Below are 9 crystals of space group P4/mmm with their minimum direct gap and effective hole mass, as calculated using VASP 6.6.1 with SCAN. Before these calculations, all structures were relaxed using PBEsol. The mean atomic mass is not a calculated result. It follows directly from the formula.

```
crystal     mean atomic mass (u)  minimum direct gap (eV)  hole mass (mₑ)
BaCa2Sn3O9                    48                      3.0           1.440
KScSn2O6                      42                      2.8           1.505
ZrTiPb2O6                     65                      2.1           0.456
HfTiPb2O6                     74                      2.0           0.454
Ba2TaAlO6                     58                      1.6           1.468
ZrTiSn2O6                     47                      1.5           0.372
RbLaHf2S6                     77                      1.1           0.688
Lu3InN4                       87                      0.9           0.345
YSc2N3                        37                      0.3           0.346
```

The largest effective hole mass in the table belongs to KScSn2O6 (1.505 mₑ), the smallest to Lu3InN4 (0.345 mₑ). As a general tendency, a larger effective hole mass goes with a larger minimum direct gap in this table. One exception: Ba2TaAlO6 has the larger effective hole mass (1.468 mₑ against 0.456 mₑ for ZrTiPb2O6), yet its minimum direct gap (1.6 eV) is smaller than that of ZrTiPb2O6 (2.1 eV). Likewise, RbLaHf2S6 shows a larger effective hole mass than HfTiPb2O6 (0.688 mₑ vs. 0.454 mₑ), while its minimum direct gap is smaller (1.1 eV vs. 2.0 eV). Mean effective hole mass: 0.427 mₑ for the 3 crystals that contain titanium, 0.965 mₑ for all others. With an effective hole mass of 1.440 mₑ for BaCa2Sn3O9 and 1.468 mₑ for Ba2TaAlO6, the two are close in effective hole mass. Their minimum direct gaps, 3.0 eV and 1.6 eV, are not.

Whether every crystal listed here can actually be made is not something these calculations establish. Some of them exist only on paper.